Using SIESTA 5.4.2 and vdW-DF-cx, I worked out the band gap and electron affinity of 7 films with (11-20) faces that contain nitrogen. The results are gathered in the table. Before these calculations, I had relaxed the crystal structures with PBE.

```
crystal          crystal structure                    film  band gap (eV)  electron affinity (eV)
AlN(11-20)                wurtzite                   9.4 Å           3.01                   2.876
Al3Ga2N5(11-20)                  –  8 Å, Ga at the surface           2.36                   3.578
Sc2Al3N5(11-20)                  –  8 Å, Sc at the surface           2.30                   1.190
AlBN2(11-20)                  P3m1                   7.1 Å           2.11                   2.925
ZnSiN2(11-20)                  R3m                   6.1 Å           1.47                   4.127
Al3In2N5(11-20)                  –  8 Å, In at the surface           0.96                   3.961
GaInN2(11-20)                  R3m                   5.1 Å           0.56                   4.494
```

Of all the crystals in the table, GaInN2(11-20) has the largest electron affinity, 4.494 eV. The smallest electron affinity, 1.190 eV, belongs to Sc2Al3N5(11-20). The electron affinity and the band gap largely move against each other: the larger the one, the smaller the other, as a rule. AlN(11-20) and Sc2Al3N5(11-20) break the pattern. With 2.876 eV, AlN(11-20) has the larger electron affinity (against 1.190 eV for Sc2Al3N5(11-20)), while its band gap of 3.01 eV is larger than the 2.30 eV of Sc2Al3N5(11-20).